### Bulk modulus, maximum zone-centre phonon frequency without LO shift, minimum optical phonon frequency and shear modulus for crystals of space group P2_1/m

Listed: bulk modulus, maximum zone-centre phonon frequency without LO shift, minimum optical phonon frequency and shear modulus of 19 crystals of space group P2_1/m. All values were calculated with PET-MAD-S 1.6 in UPET 0.3.1.

```
crystal    bulk modulus (GPa)  max. phonon at Γ, no LO shift (cm⁻¹)  min. optical phonon at Γ (cm⁻¹)  shear modulus (GPa)
ZrVSi2                    151                                449.36                           158.87                99.35
ZrTiSi2                   134                                421.94                           155.43                93.66
NbWSi4                    176                                396.23                           144.82               158.83
HfVSi2                    160                                456.40                           131.28               103.26
ZrHfSi2                   135                                402.92                           112.72                90.34
NbMoAs2                   142                                275.69                           110.21                71.82
VMoGe4                    151                                342.28                            94.33               110.69
Ti2SiGe                   130                                439.11                            85.93                79.60
Ge2SnN4                   161                                893.44                            78.77                58.86
GeSn2N4                   138                                843.66                            63.37                42.51
PtIrSi2                   175                                429.71                            62.73                96.17
PdPtSi2                   157                                380.63                            57.95                69.21
CuPd2Sn                   123                                207.01                            50.79                23.43
CuAu2Sn                    93                                175.25                            41.86                15.47
Cs2HfS3                    33                                357.50                            37.04                10.79
In2CuSn                    50                                181.54                            36.05                11.55
SrAgBiSe3                  40                                159.04                            33.98                19.58
ReMoO6                    177                                928.68                           −45.59                86.29
WMoO6                     114                               1008.93                          −190.18                76.32
```

ZrVSi2 has the highest minimum optical phonon frequency (158.87 cm⁻¹) and WMoO6 the lowest minimum optical phonon frequency (−190.18 cm⁻¹). Crystals with a higher shear modulus mostly have a higher minimum optical phonon frequency as well. ReMoO6 and GeSn2N4 run against this. ReMoO6 has the higher shear modulus (86.29 GPa against 42.51 GPa), but its minimum optical phonon frequency, −45.59 cm⁻¹, is lower than the 63.37 cm⁻¹ of GeSn2N4. Averaged over the 3 crystals that contain zirconium, the minimum optical phonon frequency is 142.34 cm⁻¹. Over the remaining crystals it is 49.58 cm⁻¹.

Negative entries in the table of phonon frequencies denote imaginary frequencies. Where they occur, the structure is not stable in this form.